The unnamed code was used to compute the band gap, density, mean nearest-neighbour distance and formation energy of 8 crystals that contain lutetium with HSE06. The table collects the results.

| crystal | structure | band gap (eV) | density (g/cm³) | mean nearest-neighbour distance (Å) | formation energy (eV/atom) |
|---|---|---|---|---|---|
| LiLuRhSb | F-43m | 0.9 | 9.719 | 2.83 | -1.02 |
| Lu4Se3S | Pm-3m | 0.0 | 9.340 | 2.78 | -1.77 |
| Lu4SeS3 | Pm-3m | 0.0 | 9.015 | 2.72 | -1.91 |
| LuIn3C3 | P6_3/mmc | 1.0 | 8.293 | 2.30 | 0.46 |
| Lu2CuO4 | I4/mmm | 0.0 | 9.591 | 2.08 | -2.68 |
| LuWO4 | Cmmm | 0.0 | 9.323 | 1.99 | -2.60 |
| Lu2ScAlO6 | C2/m | 5.6 | 7.763 | 1.97 | -3.48 |
| LuScB2O6 | R-3 | 6.6 | 5.253 | 1.54 | -3.20 |

As a rule, the density goes down as the band gap goes up. It is a tendency, not a law. LiLuRhSb and Lu4SeS3 go against the trend. The band gap is 0.9 eV for LiLuRhSb and 0.0 eV for Lu4SeS3. But the density is 9.719 g/cm³ for LiLuRhSb and 9.015 g/cm³ for Lu4SeS3, so it is higher for LiLuRhSb. Group the crystals by whether they contain oxygen. The 4 that do have a mean band gap of 3.0 eV. The others have 0.5 eV.